### Calculated mean nearest-neighbour distance, formation energy and band gap for crystals of space group C2/m that contain nitrogen

I calculated the mean nearest-neighbour distance, formation energy and band gap of 8 crystals of space group C2/m that contain nitrogen with PBE in the unnamed plane-wave code, and the table below lists the results. The mean atomic mass is not a result of the calculations. It follows directly from the formula.

```
crystal    mean nearest-neighbour distance (Å)  mean atomic mass (u)  formation energy (eV/atom)  band gap (eV)
Y2Sc3AlN6                                2.220                 35.31                      -1.579           0.24
Hf5Nb2N7                                 2.223                 84.02                      -1.478           0.00
Y2Sc3GaN6                                2.247                 38.87                      -1.423           0.48
Y2Sc3InN6                                2.279                 42.63                      -1.410           0.73
Hf2Nb5N7                                 2.196                 65.68                      -1.180           0.00
Sc2InN3                                  2.255                 41.13                      -1.114           1.48
HfTa5N6                                  2.191                 97.27                      -1.002           0.00
Ni3RuN                                   1.907                 58.23                       0.175           0.00
```

Crystals with a larger mean nearest-neighbour distance mostly have a larger band gap as well, though not without exceptions. Hf5Nb2N7 does not fit this: its mean nearest-neighbour distance is larger than that of Y2Sc3AlN6 (2.223 Å against 2.220 Å), yet its band gap is smaller (0.00 eV against 0.24 eV). Mean band gap: 0.73 eV over the 4 crystals that contain scandium, 0.00 eV over the rest.

Some of these crystals exist only on paper, and calculations like these do not show which of them can be made.